Transverse speed of sound, longitudinal speed of sound and shear modulus of crystals of space group R-3m

For 12 crystals of space group R-3m, we calculated the transverse speed of sound, longitudinal speed of sound and shear modulus using PET-OMAD-S as implemented in UPET 0.3.1, and the results are collected here.

```
crystal     transverse speed of sound (km/s)  longitudinal speed of sound (km/s)  shear modulus (GPa)
Na4TlBrCl4                             1.906                               3.368                   13
Zr2AlRh4Pb                             1.623                               4.291                   28
CsBiS2                                 1.995                               3.479                   23
GaInO2                                 3.305                               5.765                   77
HfCu                                   1.584                               3.519                   30
LuOF                                   3.283                               5.375                   99
NbMo                                   2.132                               5.234                   42
GaAlSb2                                1.764                               3.740                   19
ZrTa2B6                                4.369                               7.111                  196
Ti2Ta2VC5                              4.286                               7.326                  172
WMoO6                                  4.571                               8.200                  119
VMoC2                                  4.493                               8.238                  151
```

At the two ends of the longitudinal speed of sound range sit VMoC2, with 8.238 km/s, and Na4TlBrCl4, with 3.368 km/s. Crystals with a higher shear modulus tend to have a higher longitudinal speed of sound as well. ZrTa2B6 and WMoO6 go against this trend: ZrTa2B6 has the higher shear modulus of the two (196 GPa against 119 GPa), yet its longitudinal speed of sound is lower (7.111 km/s against 8.200 km/s). The mean longitudinal speed of sound comes to 7.224 km/s across the 3 crystals that contain molybdenum, and to 4.886 km/s across the others.